Computed density, Debye temperature, Poisson's ratio and Young's modulus for a set of crystals of space group Pm-3m

Listed here are 16 crystals of space group Pm-3m together with their density, Debye temperature, Poisson's ratio and Young's modulus, as calculated in VASP 6.6.1 at the PBEsol level.

| crystal | density (g/cm³) | elastic Debye temperature (K) | Poisson's ratio | Young's modulus (GPa) |
|---|---|---|---|---|
| K3NaH4 | 1.48 | 348.5 | 0.1996 | 29.7 |
| Na8Se3O | 2.66 | 264.1 | 0.2910 | 34.8 |
| Ag4I3Br | 7.16 | 155.7 | 0.3728 | 37.0 |
| Na4H3F | 1.78 | 493.3 | 0.1960 | 53.9 |
| NaLi3H4 | 1.04 | 874.5 | 0.1160 | 75.1 |
| Mg4Te3S | 4.45 | 325.2 | 0.2310 | 88.4 |
| Sc3PbSe4 | 6.20 | 288.8 | 0.2943 | 95.3 |
| La3ScAs4 | 5.92 | 297.2 | 0.2547 | 107.2 |
| La4P3Se | 5.64 | 317.1 | 0.2583 | 116.7 |
| La4P3S | 5.41 | 332.1 | 0.2568 | 120.6 |
| Sc3MnS4 | 3.91 | 483.9 | 0.2730 | 139.7 |
| SrCd3O4 | 7.26 | 384.6 | 0.3057 | 146.9 |
| La4AsN3 | 6.64 | 357.6 | 0.2554 | 148.4 |
| Hf3PbB | 13.13 | 291.1 | 0.2637 | 183.1 |
| Lu3TiN4 | 10.81 | 560.5 | 0.1821 | 392.6 |
| Hf3MoC4 | 12.15 | 584.8 | 0.2136 | 477.2 |

In terms of density, Hf3PbB comes top with 13.13 g/cm³ and NaLi3H4 bottom with 1.04 g/cm³. The Young's modulus and the density tend to go up and down together across the table. The tendency does not hold for Ag4I3Br and Sc3MnS4. Although Ag4I3Br has a higher density (7.16 g/cm³, against 3.91 g/cm³ for Sc3MnS4), its Young's modulus of 37.0 GPa is lower than the 139.7 GPa of Sc3MnS4. The 4 crystals that contain sodium have a mean density of 1.74 g/cm³. For the remainder the mean is 7.39 g/cm³.